### Films that contain magnesium: surface energy, work function and band gap

Here is a table of 8 films that contain magnesium with their surface energy, work function and band gap, all calculated with PBE in GPAW.

| crystal | crystal structure | film | surface energy (J/m²) | work function (eV) | band gap (eV) |
|---|---|---|---|---|---|
| MgSnBi2(11-20) | R3m | 7.3 Å | 0.3 | 4.49 | 0.000 |
| SrMg(110) | CsCl type | 14.8 Å | 0.5 | 2.81 | 0.000 |
| Li2Mg(100) | Cmcm | 12.2 Å | 0.6 | 3.40 | 0.000 |
| MgCd(110) | Pmma | 6.9 Å | 0.7 | 3.86 | 0.000 |
| Mg5In(10-10) | P-62m | 4.8 Å | 0.7 | 3.57 | 0.000 |
| MgAlAg2(110) | Heusler | 6.9 Å | 0.8 | 4.25 | 0.000 |
| MgTiTlAg(110) | F-43m | 7.2 Å | 0.9 | 4.12 | 0.000 |
| YMg(110) | CsCl type | 10.8 Å | 1.0 | 3.57 | 0.000 |

The highest surface energy in the table belongs to YMg(110) (1.0 J/m²), and the lowest to MgSnBi2(11-20) (0.3 J/m²). For these crystals, knowing the surface energy does not help much in guessing the work function.